### Computed elastic constant C13, elastic constant C12 and elastic constant C33 of crystals of space group P4/mmm

We run GPAW 26.7.0 with PBE on 12 crystals of space group P4/mmm and report their calculated elastic constant C13, elastic constant C12 and elastic constant C33 in the table.

```
crystal    C13 (GPa)  C12 (GPa)  C33 (GPa)
W2SiC            120      281.0      496.2
Ta3NbC4          110      243.4      733.3
Ta2SiC            80      202.9      479.4
V2SiC             79      182.7      409.1
Nb2SiC            72      176.2      439.3
Ga2CoRu          147      143.2      292.1
ZnNi             136       86.3      176.4
YPbPTe            14       56.3      139.2
SnPbTe2            4       42.2      111.4
NbAl             106       40.4      207.7
Mg2CdPCl3         33       24.1      109.0
NaBi              13       10.2       47.6
```

The table places Ta3NbC4 at the top in elastic constant C33, with 733.3 GPa, and NaBi at the bottom, with 47.6 GPa. A higher elastic constant C12 tends to go with a higher elastic constant C33 in this set. One exception involves YPbPTe and NbAl. The elastic constant C12 of YPbPTe is higher (56.3 GPa against 40.4 GPa), but its elastic constant C33 is lower (139.2 GPa against 207.7 GPa). The series V2SiC 409.1 GPa, Nb2SiC 439.3 GPa, Ta2SiC 479.4 GPa shows a steady rise in the elastic constant C33 as the element changes down its group. Splitting the table, we find a mean elastic constant C33 of 511.5 GPa for the 5 crystals that contain carbon and of 154.8 GPa for all others.